### Calculated band gap, density and lattice parameter a of crystals with the cubic perovskite structure

Below, 14 crystals with the cubic perovskite structure are listed together with their band gap, density and lattice parameter a, which were obtained from r2SCAN calculations in VASP 6.6.1. The values of mean atomic mass were obtained from the formula, not from the calculations.

```
crystal,band gap (eV),mean atomic mass (u),density (g/cm³),a (Å)
KMgH3,3.2,13.3,1.7,3.9855
LiMgF3,7.0,17.6,2.6,3.8436
TiZnO3,0.0,32.2,4.8,3.8086
MgAgF3,2.6,37.8,5.3,3.9017
KAgF3,0.0,40.8,4.2,4.3143
RbZnF3,4.6,41.6,5.0,4.1101
SrZrO3,3.9,45.4,5.3,4.1502
LaYO3,2.5,55.2,5.8,4.2938
TiPbS3,0.0,70.2,5.4,4.7597
LaLuO3,1.8,72.4,8.0,4.2256
CsHfF3,0.0,73.7,7.2,4.4042
KCaI3,3.9,92.0,3.3,6.1476
CaTlBr3,3.7,96.8,4.5,5.6380
TlHgBr3,0.0,128.9,6.3,5.5332
```

A tendency is seen for the mean atomic mass to rise with the lattice parameter a: a larger lattice parameter a mostly goes with a higher mean atomic mass. One exception is given by KMgH3, whose lattice parameter a (3.9855 Å) is larger than that of TiZnO3 (3.8086 Å) while its mean atomic mass (13.3 u) is lower than that of TiZnO3 (32.2 u). For the 3 entries that contain magnesium, the mean lattice parameter a comes to 3.9103 Å. The other entries give a mean of 4.6714 Å. Of all entries, KCaI3 has the largest lattice parameter a, at 6.1476 Å, while TiZnO3 has the smallest, at 3.8086 Å.